The table below lists the refractive index, static permittivity and band gap of 9 crystals of space group Fm-3m, all calculated with r2SCAN in the unnamed code.

```
crystal	long-wavelength refractive index	static relative permittivity	band gap (eV)
Sr2ZrTiO6	2.19	177	2.91
Ba2ZnMoO6	2.22	38	2.58
Sr2ZrPdO6	2.41	29	1.73
Ba2ZrPdO6	2.54	24	1.46
Ba2LuSbO6	2.01	20	4.40
Tl2SiF6	1.59	12	5.37
Cs2ZrCl6	1.67	6	4.10
Cs2PtBr6	1.89	6	1.61
CaZrF6	1.38	5	7.70
```

On the whole, the refractive index is lower where the band gap is larger, although this is a tendency and not a strict rule. Sr2ZrTiO6 and Cs2PtBr6 go against this. Although Sr2ZrTiO6 has the larger band gap of the two (2.91 eV and 1.61 eV), its refractive index of 2.19 is higher than the 1.89 of Cs2PtBr6. The 5 crystals that contain oxygen have a mean band gap of 2.62 eV, the others one of 4.70 eV.